### Table of volume per atom and formation energy for crystals of three elements

This table holds 7 crystals of three elements. Each row gives the volume per atom and formation energy, calculated with PBE in VASP.

```
crystal	structure	volume per atom (Å³)	formation energy (eV/atom)
HfGe3O8	Cmmm	10.5	-2.033
Zr4HfS10	R-3m	20.4	-1.261
KNa2Te3	P-62m	36.4	-0.729
Rh6WMo	P-6m2	14.3	-0.270
Ho2Cr12As7	Pm	15.2	-0.263
CdHg3S4	P3m1	26.8	-0.249
Nd2Mn4Ni13	R3m	13.4	-0.161
```

Nd2Mn4Ni13 has the highest formation energy in the table, at -0.161 eV/atom. HfGe3O8 has the lowest, at -2.033 eV/atom. We find no clear link between the formation energy and the volume per atom in these crystals. Expect PBE to give volumes slightly above measured ones, and densities slightly too low.